### Maximum atomic spin moments for a set of crystals of two elements

For 7 crystals of two elements, the table gives the maximum atomic spin moments as obtained from r2SCAN calculations carried out with VASP. Unlike the other columns, the mean atomic mass needs no calculation. It is fixed by the formula alone.

```
crystal             mean atomic mass (u)  max. spin moment of an atom (μB)
VBe12 (I4/mmm)                        12                               0.7
MnS2 (Pa-3)                           40                               1.2
Co3Ir (Cu3Au type)                    92                               2.1
ZnFe5 (Cmmm)                          57                               2.7
MnS (NiAs type)                       43                               4.5
TbSe (rock salt)                     119                               5.7
GdP (rock salt)                       94                               6.8
```

The maximum atomic spin moment and the mean atomic mass go roughly hand in hand: a larger maximum atomic spin moment usually comes with a higher mean atomic mass. MnS and Co3Ir show that the rule can fail. The maximum atomic spin moment is larger for MnS (4.5 μB) than for Co3Ir (2.1 μB), whereas the mean atomic mass is lower for MnS (43 u) than for Co3Ir (92 u). Of the crystals listed, GdP has the largest maximum atomic spin moment, 6.8 μB, and VBe12 the smallest, 0.7 μB.